### Calculated distance to the site's neighbours and change in volume per atom for point defects in crystals that contain mercury

The distance to the site's neighbours and change in volume per atom of 8 point defects in crystals that contain mercury were calculated with PBEsol in Quantum ESPRESSO 7.5 and are gathered in the table that follows.

| crystal | crystal structure | defect | mean distance to neighbours (Å) | change in volume (%) |
|---|---|---|---|---|
| MgCd2HgTe4 | Cm | 12.5% Cu | 2.582 | -2.3 |
| Cd2HgTe3 | P3m1 | Se-doped, cell of 24 atoms | 2.681 | -1.5 |
| K2Hg2BiSb | P-6m2 | In-doped, cell of 24 atoms | 2.838 | 0.3 |
| K2Hg3Ge2S8 | C2 | 12.5% Cl | 2.278 | 0.7 |
| Cd2HgSe3 | I-4m2 | Cl-doped, cell of 30 atoms | 2.792 | 1.2 |
| ZnHgSeS | R3m | 25% Ag | 2.513 | 1.2 |
| HgZnTe2 | R3m | 25% In | 2.899 | 1.8 |
| Mg2ZnHgO4 | Pmmm | 25% Sb, +1% biaxial strain in the (100) plane | 2.387 | 5.7 |

The change in volume per atom and the distance to the site's neighbours show no clear relation in this table. No crystal here exceeds HgZnTe2 with 25% In in distance to the site's neighbours, and none falls below K2Hg3Ge2S8 with 12.5% Cl, whose value of 2.278 Å compares with 2.899 Å for HgZnTe2 with 25% In.